# Outward shift of the neighbours, maximum shift of a host atom and defect formation energy for a set of indium vacancies

We report here the outward shift of the neighbours, maximum shift of a host atom and defect formation energy of 17 indium vacancies, each calculated with PBE in VASP 6.6.1.

| crystal | crystal structure | defect | mean outward shift of neighbours (Å) | max. shift of a host atom (Å) | defect formation energy (eV) |
|---|---|---|---|---|---|
| In4TeSeS2 | – | In vacancy (next to 1 In, 1 S and 2 Te), sheet, cell of 31 atoms | −0.492 | 1.4 | 2.09 |
| In3SbAsN | P3m1 | In vacancy (next to 1 As and 3 Sb), cell of 23 atoms | −0.480 | 0.5 | 0.75 |
| GaInSb2 | R3m | In vacancy, cell of 27 atoms | −0.441 | 0.5 | 2.11 |
| Sr2GaIn2Pb | P3m1 | In vacancy (next to 3 Pb), cell of 23 atoms | −0.418 | 0.4 | 0.22 |
| AlGaIn2Sb4 | P3m1 | In vacancy (site 2 of 2), cell of 31 atoms | −0.396 | 0.4 | 2.02 |
| GaIn3As4 | P-43m | In vacancy, cell of 31 atoms | −0.314 | 0.3 | 3.23 |
| Ga2In2As3P | R3m | In vacancy (next to 3 As and 1 P), cell of 31 atoms | −0.269 | 0.4 | 2.78 |
| In2AsP | P-4m2 | In vacancy, cell of 31 atoms | −0.190 | 0.3 | 3.73 |
| Sc2In | P6_3/mmc | In vacancy, cell of 35 atoms | −0.190 | 1.3 | 0.97 |
| In2CuAgS4 | I-4 | In vacancy (site 1 of 2), cell of 31 atoms | −0.097 | 0.2 | 3.22 |
| InAg6Sn | P4/mmm | In vacancy, cell of 31 atoms | −0.045 | 0.1 | 0.85 |
| In2Ni3S2 | R-3m | In vacancy (8-fold site), cell of 27 atoms | 0.047 | 0.1 | 1.23 |
| Sc3InN4 | Fmmm | In vacancy, cell of 31 atoms | 0.073 | 0.1 | 4.37 |
| Sc2InN3 | C2/m | In vacancy, cell of 23 atoms | 0.095 | 0.1 | 4.58 |
| ScInN2 | Amm2 | In vacancy (site 2 of 3), cell of 23 atoms | 0.096 | 0.2 | 4.15 |
| Y2InN3 | Immm | In vacancy, cell of 29 atoms | 0.165 | 0.2 | 4.48 |
| In2CdS4 | spinel | In vacancy, cell of 27 atoms | 0.448 | 0.9 | 5.22 |

At 0.448 Å, the outward shift of the neighbours of the In vacancy in In2CdS4 is the largest in the table. That of the In vacancy in In4TeSeS2, −0.492 Å, is the smallest. There is a clear tendency for the outward shift of the neighbours to be larger in crystals whose defect formation energy is higher. For the In vacancy in GaIn3As4 and the In vacancy in In2Ni3S2, the trend does not hold: the defect formation energy is 3.23 eV for the In vacancy in GaIn3As4 and 1.23 eV for the In vacancy in In2Ni3S2, whereas the outward shift of the neighbours is −0.314 Å and 0.047 Å, respectively, so the outward shift of the neighbours of the In vacancy in GaIn3As4 is smaller. Averaged over the 3 crystals that contain antimony, the outward shift of the neighbours is −0.439 Å. The remaining ones average −0.078 Å. Here, the defects carry no charge, and the energies refer to exchange of atoms with the pure elements.